For 7 crystals that contain barium, the Fermi velocity, density and mean nearest-neighbour distance listed here were calculated with PBE+D3, using CP2K. Only the mean atomic mass was not calculated, since it follows directly from the formula.

```
crystal  structure  mean Fermi velocity (×10⁵ m/s)  density (g/cm³)  mean nearest-neighbour distance (Å)  mean atomic mass (u)
BaLi2       P6/mmm                             4.7             2.21                                3.360                    50
BaC2        P6/mmm                             8.5             7.13                                2.145                    54
BaSi2       P6/mmm                             5.5             4.37                                2.733                    64
BaSiGe         R3m                             3.8             4.67                                2.826                    79
BaSb2       P6/mmm                             4.9             5.83                                3.260                   127
BaHg     CsCl type                             6.6             7.88                                3.590                   169
BaTl2       P6/mmm                             5.6             8.60                                3.343                   182
```

Of the crystals listed, BaC2 has the highest Fermi velocity, 8.5 ×10⁵ m/s, and BaSiGe the lowest, 3.8 ×10⁵ m/s. A higher Fermi velocity is, for the most part, accompanied by a higher density.

For BaC2, the Fermi velocity of 8.5 ×10⁵ m/s exceeds the 5.6 ×10⁵ m/s of BaTl2, yet its density is lower, 7.13 g/cm³ against 8.60 g/cm³, contrary to the trend. BaSi2 and BaTl2 have nearly the same Fermi velocity (5.5 ×10⁵ m/s and 5.6 ×10⁵ m/s) but clearly different densities (4.37 g/cm³ and 8.60 g/cm³).